Results for crystals of space group C2/m that contain aluminium: volume per atom and minimum optical phonon frequency

The table lists the volume per atom and minimum optical phonon frequency of 13 crystals of space group C2/m that contain aluminium, calculated with PBEsol in VASP.

```json
[
  {"crystal": "TiNbAl6", "volume per atom (Å³)": 15.62, "min. optical phonon at Γ (cm⁻¹)": 163.0},
  {"crystal": "Al5Cu", "volume per atom (Å³)": 15.25, "min. optical phonon at Γ (cm⁻¹)": 104.4},
  {"crystal": "Al3Rh2Ir", "volume per atom (Å³)": 13.22, "min. optical phonon at Γ (cm⁻¹)": 117.6},
  {"crystal": "Al5CoNi2Rh2", "volume per atom (Å³)": 12.30, "min. optical phonon at Γ (cm⁻¹)": 129.0},
  {"crystal": "Al3Ni2Rh", "volume per atom (Å³)": 12.30, "min. optical phonon at Γ (cm⁻¹)": 82.5},
  {"crystal": "TaAlO4", "volume per atom (Å³)": 11.80, "min. optical phonon at Γ (cm⁻¹)": 93.7},
  {"crystal": "AlIn4N5", "volume per atom (Å³)": 11.76, "min. optical phonon at Γ (cm⁻¹)": 113.4},
  {"crystal": "ScAlCu2O4", "volume per atom (Å³)": 11.29, "min. optical phonon at Γ (cm⁻¹)": 91.9},
  {"crystal": "AlGaAg2O4", "volume per atom (Å³)": 10.85, "min. optical phonon at Γ (cm⁻¹)": -54.5},
  {"crystal": "Al3InO6", "volume per atom (Å³)": 10.78, "min. optical phonon at Γ (cm⁻¹)": 125.2},
  {"crystal": "ScAlInN3", "volume per atom (Å³)": 10.73, "min. optical phonon at Γ (cm⁻¹)": 116.4},
  {"crystal": "YScAl2N4", "volume per atom (Å³)": 10.56, "min. optical phonon at Γ (cm⁻¹)": 187.7},
  {"crystal": "Na2AlCoO4", "volume per atom (Å³)": 9.37, "min. optical phonon at Γ (cm⁻¹)": 192.9}
]
```

No clear connection between the volume per atom and the minimum optical phonon frequency can be read from this table. Any negative frequency in this table is an imaginary frequency. It indicates that this form of the structure is not stable.